### Computed density of states near the Fermi level and mean nearest-neighbour distance for a set of crystals of space group P4/mmm

The table holds density of states near the Fermi level and mean nearest-neighbour distance for 8 crystals of space group P4/mmm. The values come from PBE calculations run in ABINIT. The mean atomic mass column follows directly from each formula.

| crystal | DOS within 0.2 eV of the Fermi level (states/eV per atom) | mean atomic mass (u) | mean nearest-neighbour distance (Å) |
|---|---|---|---|
| Ta3NbC4 | 0.32 | 85.47 | 2.2292 |
| AlNi | 0.42 | 42.84 | 2.5055 |
| Al3Ni2Rh | 0.39 | 50.21 | 2.5278 |
| VWSi4 | 0.32 | 57.85 | 2.5608 |
| WMoSi4 | 0.09 | 65.36 | 2.6082 |
| TaRu | 1.01 | 141.01 | 2.7570 |
| RuW | 0.99 | 142.45 | 2.7573 |
| InCu | 0.37 | 89.18 | 2.8720 |

Mean nearest-neighbour distance and mean atomic mass tend to rise together in this table. The tendency fails for Al3Ni2Rh and Ta3NbC4. Although Al3Ni2Rh has the larger mean nearest-neighbour distance (2.5278 Å against 2.2292 Å), its mean atomic mass is lower (50.21 u against 85.47 u). Of all entries, InCu has the largest mean nearest-neighbour distance, at 2.8720 Å, and Ta3NbC4 the smallest, at 2.2292 Å.